Crystals that contain titanium: density, shear modulus and longitudinal speed of sound

The density, shear modulus and longitudinal speed of sound given here for 10 crystals that contain titanium came from SevenNet-0 calculations run in SevenNet 0.13.0.

```
crystal      structure  density (g/cm³)  shear modulus (GPa)  longitudinal speed of sound (km/s)
Ti2GeO6             C2            2.654                 16.6                               3.861
TiNi8Si6Ge          R3            6.647                 24.1                               5.538
TiVO4             Cmcm            3.598                 28.8                               5.711
HfTiPb2O6         P4mm            8.812                 43.0                               4.221
TiVGe4            F222            6.967                 47.9                               5.240
Mg2ZrTiO6       P4/mmm            3.675                 59.0                               8.264
HfTi2MoN4         P4mm            8.592                 84.2                               6.617
ZrTiNbN3          Imm2            6.864                 92.5                               7.689
TiCrC2            R-3m            5.615                103.8                               8.514
Ti2Ta2NbVC6       Amm2            8.783                128.4                               7.327
```

TiCrC2 came out with the highest longitudinal speed of sound (8.514 km/s), while Ti2GeO6 had the lowest (3.861 km/s). In most pairs of crystals, the one with the higher shear modulus also had the higher longitudinal speed of sound. An example that did not follow was HfTiPb2O6 against TiNi8Si6Ge. The shear modulus was 43.0 GPa for HfTiPb2O6 and 24.1 GPa for TiNi8Si6Ge, yet the longitudinal speed of sound of HfTiPb2O6 (4.221 km/s) was lower than that of TiNi8Si6Ge (5.538 km/s). Likewise, TiVGe4 had a higher shear modulus than TiVO4, 47.9 GPa compared with 28.8 GPa. Its longitudinal speed of sound, at 5.240 km/s, was nevertheless lower than the 5.711 km/s recorded for TiVO4. Of the crystals in the table, 3 contain germanium. Their mean longitudinal speed of sound was 4.880 km/s, against 6.906 km/s for the others. Calculations of this kind do not show whether a crystal can be made, and some of the crystals here exist only on paper.